**Minimum direct gaps of crystals of space group Pnma**

We calculated the minimum direct gaps of 12 crystals of space group Pnma with HSEsol, using VASP, and collected the results in the table. Before these calculations, the structures had been relaxed with a different method, PBEsol. Mean atomic masses were taken from the formulas, not from the calculations.

```
crystal  minimum direct gap (eV)  mean atomic mass (u)
AlInTe2                    0.335                 99.25
CaF2                       9.894                 26.02
LaScO3                     5.839                 46.37
Sr2Si                      0.727                 67.78
HfSnS3                     1.429                 78.68
LiHgPO4                    3.175                 43.21
SrZrO3                     5.352                 45.37
LiMgPO4                    7.419                 18.03
CdTiO3                     3.669                 41.65
TiO2                       4.854                 26.62
CrPbO4                     2.826                 53.87
BaH2                       4.249                 46.45
```

Compare the minimum direct gap and mean atomic mass columns: a larger minimum direct gap tends to go with a lower mean atomic mass. One pair that goes against it is LaScO3 (minimum direct gap 5.839 eV, mean atomic mass 46.37 u) and CdTiO3 (minimum direct gap 3.669 eV, mean atomic mass 41.65 u). LaScO3 has the larger minimum direct gap, yet its mean atomic mass is higher. Among these crystals, AlInTe2 has the smallest minimum direct gap (0.335 eV) and CaF2 the largest (9.894 eV).